### Crystals of space group F-43m: formation energy and volume per atom

The formation energy and volume per atom of 11 crystals of space group F-43m were calculated with PET-OMAD-S. The program was UPET. The results are in the table. These calculations do not show whether all of these crystals can be made. Some exist only on paper.

```
crystal     formation energy (eV/atom)  volume per atom (Å³)
TiAlAgRu                       -0.3454                 14.71
LiGaAgPt                       -0.4217                 14.74
TiAlRuW                        -0.0576                 14.77
TaNbRuW                        -0.1044                 15.87
Al2AsN                         -0.5322                 16.27
LiMgAgSn                       -0.2921                 18.28
LiCd2Ge                        -0.0606                 19.09
In5AgSe8                       -0.4554                 26.04
NaLiZn3Te4                     -0.5021                 27.67
GeSn14C                         0.1990                 31.02
CsKAgBiBr6                     -1.1943                 34.70
```

GeSn14C has the highest formation energy in the table, 0.1990 eV/atom. The lowest formation energy belongs to CsKAgBiBr6, with -1.1943 eV/atom. There is no clear connection between the volume per atom and the formation energy in these data. Split the table in two. The 5 crystals that contain silver have a mean formation energy of -0.5418 eV/atom. The rest have -0.1763 eV/atom.